## Computed product of resistivity and mean free path, transverse speed of sound and shear modulus across crystals of three elements

Table of product of resistivity and mean free path, transverse speed of sound and shear modulus, calculated with PBEsol in the unnamed code, covering 10 crystals of three elements.

| crystal | resistivity × mean free path (×10⁻¹⁶ Ω m²) | transverse speed of sound (km/s) | shear modulus (GPa) |
|---|---|---|---|
| Cu2AgPt (P4mm) | 9.057 | 1.9 | 50 |
| Ti2CN (P4/mmm) | 9.161 | 6.3 | 210 |
| NbAlRh2 (P4/mmm) | 8.247 | 3.5 | 114 |
| TiAl2Ru3 (P4/mmm) | 7.598 | 3.6 | 109 |
| Ta2WN3 (P-6m2) | 11.975 | 3.7 | 210 |
| NbCo2Mo (Cmmm) | 5.671 | 2.9 | 82 |
| Sc2TeSe (R-3m) | 21.167 | 2.6 | 37 |
| TiNbMo2 (F-43m) | 5.205 | 2.6 | 59 |
| TiAlCu (Imma) | 12.547 | 3.9 | 84 |
| Y3Zn2Cu (P4/mmm) | 14.085 | 2.4 | 34 |

The largest product of resistivity and mean free path in the table is that of Sc2TeSe (21.167 ×10⁻¹⁶ Ω m²), the smallest that of TiNbMo2 (5.205 ×10⁻¹⁶ Ω m²). Sorting by shear modulus does not put the product of resistivity and mean free path in any recognisable order. Taking only the 3 crystals that contain niobium gives a mean product of resistivity and mean free path of 6.374 ×10⁻¹⁶ Ω m². All other entries give 12.227 ×10⁻¹⁶ Ω m².